Values of mean nearest-neighbour distances for 11 crystals of space group R-3 are given below. They were calculated with VASP at the r2SCAN+rVV10 level. Mean atomic mass comes from the chemical formula, not from the calculations.

```json
[
  {"crystal": "CaSnO3", "mean nearest-neighbour distance (Å)": 2.10, "mean atomic mass (u)": 41.36},
  {"crystal": "Zr3SnO8", "mean nearest-neighbour distance (Å)": 2.08, "mean atomic mass (u)": 43.36},
  {"crystal": "La2AlGaO6", "mean nearest-neighbour distance (Å)": 2.02, "mean atomic mass (u)": 47.05},
  {"crystal": "SnPS3", "mean nearest-neighbour distance (Å)": 2.20, "mean atomic mass (u)": 49.17},
  {"crystal": "CdHgC2S6", "mean nearest-neighbour distance (Å)": 1.90, "mean atomic mass (u)": 52.94},
  {"crystal": "ReCl6", "mean nearest-neighbour distance (Å)": 2.28, "mean atomic mass (u)": 56.99},
  {"crystal": "Sn2O3", "mean nearest-neighbour distance (Å)": 2.08, "mean atomic mass (u)": 57.08},
  {"crystal": "CoPSe3", "mean nearest-neighbour distance (Å)": 2.33, "mean atomic mass (u)": 65.36},
  {"crystal": "MgAsSe3", "mean nearest-neighbour distance (Å)": 2.40, "mean atomic mass (u)": 67.23},
  {"crystal": "AsI3", "mean nearest-neighbour distance (Å)": 2.70, "mean atomic mass (u)": 113.91},
  {"crystal": "PbPTe3", "mean nearest-neighbour distance (Å)": 2.58, "mean atomic mass (u)": 124.19}
]
```

Crystals with a larger mean nearest-neighbour distance mostly have a higher mean atomic mass as well. CaSnO3 and CdHgC2S6 go against this tendency. CaSnO3 has the larger mean nearest-neighbour distance of the two (2.10 Å against 1.90 Å). Yet its mean atomic mass is lower: 41.36 u against 52.94 u.